This table gives calculated ionisation energy, band gap and electron affinity for 15 films that contain tin. The method is PBE+D3(BJ), and the calculations were done in VASP 6.6.1. Relaxation of the structures was done earlier, using PBE.

| crystal | crystal structure | film | ionisation energy (eV) | band gap (eV) | electron affinity (eV) |
|---|---|---|---|---|---|
| SnO2(100) | rutile | 4.8 Å | 8.0 | 1.77 | 6.26 |
| SiSn(100) | Pmma | 4.2 Å, H-capped | 5.0 | 1.74 | 3.23 |
| Si5SnC6(10-10) | P31m | 14.3 Å | 5.9 | 1.74 | 4.12 |
| SnSiO4(110) | I4_1/amd | 9.3 Å | 7.9 | 1.73 | 6.14 |
| CdSnTe3(11-20) | R3m | 8.7 Å | 4.8 | 0.76 | 4.03 |
| SnGeSiC(11-20) | P3m1 | 3.8 Å | 4.7 | 0.75 | 3.99 |
| GeSnO4(001) | P2/c | 10.1 Å | 7.4 | 0.73 | 6.64 |
| Sn3PbO8(010) | Cmmm | 6.9 Å | 7.6 | 0.56 | 7.04 |
| SnSeS(110) | Imma | 10.8 Å | 5.8 | 0.55 | 5.28 |
| ZnSnO3(100) | C2/m | 19.0 Å | 6.1 | 0.54 | 5.53 |
| Ca2Zn3SnSb4(10-11) | – | 14 Å, Sn at the surface | 3.7 | 0.35 | 3.32 |
| Ge5Sn5H4(110) | – | 11 Å, H-capped, H at the surface | 4.5 | 0.33 | 4.14 |
| Si2Ge2SnC(010) | Cm | 7.4 Å | 4.6 | 0.30 | 4.28 |
| Si2GeSn3(010) | Imm2 | 8.6 Å, H-capped | 4.2 | 0.18 | 4.07 |
| Ge2SnPb(11-20) | P3m1 | 8.9 Å | 4.4 | 0.16 | 4.25 |

At one end of the band gap column stands SnO2(100) with 1.77 eV. At the other end stands Ge2SnPb(11-20) with 0.16 eV. There is a broad trend in the table. A higher ionisation energy tends to go with a larger band gap, though not in every case. Sn3PbO8(010) and SiSn(100) go against this. Although Sn3PbO8(010) has the higher ionisation energy of the two (7.6 eV and 5.0 eV), its band gap of 0.56 eV is smaller than the 1.74 eV of SiSn(100). The 6 crystals that contain germanium have a mean band gap of 0.41 eV. For the others, the mean is 1.08 eV.